For 7 crystals that contain tantalum, the table gives the densities of states near the Fermi level as calculated with PBE in ABINIT 10.8.3. The geometries come from an earlier relaxation with LDA. The column of mean atomic mass is derived from the formula and is not a result of the calculations. Whether every crystal listed here can be made is not determined by these calculations, and some are known only as calculated structures.

```
crystal	DOS within 0.2 eV of the Fermi level (states/eV per atom)	mean atomic mass (u)
Ta3Mo (P4/mmm)	1.091	159.70
TaWCN (R3m)	0.320	97.70
ZrTiTa2Si4 (Pmm2)	0.483	76.67
TaNbN2 (Pmm2)	0.063	75.47
TaNbCN (R3m)	0.299	74.97
HfTiTaN3 (P3m1)	0.367	74.89
TiTaSi2 (Cmmm)	0.504	71.25
```

The mean atomic mass does not follow the density of states near the Fermi level in any evident way in this table. The 4 crystals that contain nitrogen have a mean density of states near the Fermi level of 0.262 states/eV per atom. The others have a mean of 0.693 states/eV per atom. In the table, Ta3Mo has the highest density of states near the Fermi level, at 1.091 states/eV per atom, and TaNbN2 has the lowest density of states near the Fermi level, at 0.063 states/eV per atom.